# Computed exciton binding energies across crystals that contain oxygen

Calculations with HSE06+BSE in VASP 6.6.1 gave the exciton binding energies of 14 crystals that contain oxygen, which are listed here. All structures were relaxed with PBEsol before these calculations. The column of mean atomic mass follows from composition alone.

\begin{tabular}{lrr}
\hline
crystal & binding energy of the lowest direct exciton (eV) & mean atomic mass (u) \\
\hline
SiO2 (C222\_1) & 1.3 & 20.0 \\
LiTaO3 (R3c) & 0.7 & 47.2 \\
LiO (C2/m) & 3.5 & 11.5 \\
BaSrTi2O6 (Imm2) & 0.4 & 41.7 \\
BaMg2O3 (Immm) & 0.5 & 39.0 \\
LiO (Pnma) & 3.4 & 11.5 \\
HfSnO4 (P2\_1/m) & 0.9 & 60.2 \\
SrZrO3 (R3c) & 0.6 & 45.4 \\
MgV2O6 (C2/m) & 1.8 & 24.7 \\
MgSc2HfO6 (R3) & 1.0 & 38.9 \\
BaTiO3 (Amm2) & 0.4 & 46.6 \\
SiO2 (P4\_12\_12) & 1.4 & 20.0 \\
KTaO3 (cubic perovskite) & 0.4 & 53.6 \\
TiZnO3 (R-3) & 0.4 & 32.2 \\
\hline
\end{tabular}

The 3 crystals that contain lithium have a mean exciton binding energy of 2.5 eV, the others one of 0.8 eV. Across the table, the mean atomic mass generally falls as the exciton binding energy rises. The tendency does not hold for HfSnO4 and TiZnO3. The exciton binding energy of HfSnO4 is larger, 0.9 eV against 0.4 eV, but its mean atomic mass, 60.2 u, is higher than that of TiZnO3, 32.2 u.